Results for films with (010) faces: ionisation energy, mean nearest-neighbour distance, electron affinity and surface energy

Listed below are 12 films with (010) faces together with their ionisation energy, mean nearest-neighbour distance, electron affinity and surface energy. Each value comes from a calculation with PBE in VASP.

```
crystal	crystal structure	film	ionisation energy (eV)	mean nearest-neighbour distance (Å)	electron affinity (eV)	surface energy (J/m²)
Al2GaSb3(010)	Imm2	6.6 Å	4.74	2.693	4.7	0.586
Li2AgBr3(010)	C2/m	6.0 Å	6.06	2.619	3.3	0.233
ZnAs(010)	Pbca	7.3 Å	4.88	2.464	3.8	0.459
RuAs4(010)	P2_1/c	10.2 Å	4.77	2.443	4.7	1.094
Zn3TeSeS(010)	Cm	6.1 Å	5.63	2.391	3.6	0.301
Al4AsP3(010)	Cm	5.9 Å	5.51	2.368	5.1	0.890
ZrTiS4(010)	P2_1/m	5.6 Å	6.15	2.349	5.6	0.634
ScGaN2(010)	Pmmn	6.7 Å	4.19	2.157	2.6	0.872
Mg3CdO4(010)	C2/m	4.6 Å	4.24	2.102	4.1	1.832
Ga2InN3(010)	Cm	10.0 Å	5.27	1.965	4.5	1.404
TiSiO4(010)	Cmmm	9.6 Å	7.35	1.836	6.8	1.072
Al2O3(010)	Pnnm	9.7 Å	7.41	1.719	4.2	1.566
```

The surface energy ranges from 0.233 J/m² for Li2AgBr3(010) to 1.832 J/m² for Mg3CdO4(010). In most cases, a higher surface energy goes together with a smaller mean nearest-neighbour distance.

Comparing RuAs4(010) with ZrTiS4(010) shows an exception. The surface energy of RuAs4(010) is higher (1.094 J/m² against 0.634 J/m²), while its mean nearest-neighbour distance is larger (2.443 Å against 2.349 Å). The same departure from the tendency is seen for Al2GaSb3(010) relative to Zn3TeSeS(010). Al2GaSb3(010) has a higher surface energy, 0.586 J/m² as opposed to 0.301 J/m². Its mean nearest-neighbour distance is nevertheless larger, at 2.693 Å compared with 2.391 Å for Zn3TeSeS(010). Taking the 3 crystals that contain oxygen as one group, their mean surface energy is 1.490 J/m². The remaining crystals have a mean of 0.719 J/m².